# Table of net spin moments per atom for crystals that contain titanium

Listed here are 13 crystals that contain titanium together with their net spin moments per atom, as calculated in SIESTA at the PW91 level. These calculations start from structures that had already been relaxed with PBEsol. The mean atomic mass is not a calculated result but follows directly from the formula.

| crystal | structure | mean atomic mass (u) | net moment per atom (μB) |
|---|---|---|---|
| TiVSi | half-Heusler | 42 | 1.172 |
| Ti2ZnNiO6 | R3 | 32 | 0.200 |
| TiV2RuO6 | R3 | 35 | 0.400 |
| TiBO3 | R-3c | 21 | 0.200 |
| Hf2TiRuO8 | P2 | 53 | 0.167 |
| Ti3CN | R3m | 34 | 0.000 |
| TiCrSb2 | P-3m1 | 86 | 0.509 |
| Ti3WO8 | C222 | 38 | 0.116 |
| BaTi3O6 | P4/mmm | 38 | 0.171 |
| TiTaO4 | I4_1md | 49 | 0.157 |
| TiCo2Cu | P3m1 | 57 | 0.758 |
| TiNb2Co7Mo3 | R3m | 72 | 0.095 |
| BaTiFe2O6 | P4/mmm | 39 | 0.641 |

The net spin moment per atom ranges from 0.000 μB for Ti3CN to 1.172 μB for TiVSi. The mean atomic mass and the net spin moment per atom do not appear to be related in any consistent way here.